Crystals of the CsCl type: computed density and lattice parameter a

The table lists the density and lattice parameter a of 9 crystals of the CsCl type, which we calculate with PBE in VASP 6.6.1.

```
crystal,density (g/cm³),a (Å)
PbSe,8.8,3.78
IrAs,14.2,3.15
NaI,3.7,4.06
SmNb,8.4,3.64
TlW,16.9,3.37
CuPd,10.3,3.01
BaCr,4.3,4.17
HgO,13.0,3.03
TaTl,15.8,3.44
```

The density and the lattice parameter a tend to run in opposite directions: where the density is higher, the lattice parameter a is usually smaller. A case that does not fit is the comparison of TlW (density 16.9 g/cm³, lattice parameter a 3.37 Å) with CuPd (density 10.3 g/cm³, lattice parameter a 3.01 Å), where the higher density is accompanied by a larger lattice parameter a.

TaTl and HgO contradict the tendency too. The density is 15.8 g/cm³ for TaTl and 13.0 g/cm³ for HgO, so TaTl has the higher density, yet the lattice parameter a of TaTl, at 3.44 Å, is larger than the value of 3.03 Å for HgO. The density spans from 3.7 g/cm³ for NaI to 16.9 g/cm³ for TlW. With PBE, the volumes usually come out slightly large and the densities correspondingly slightly low.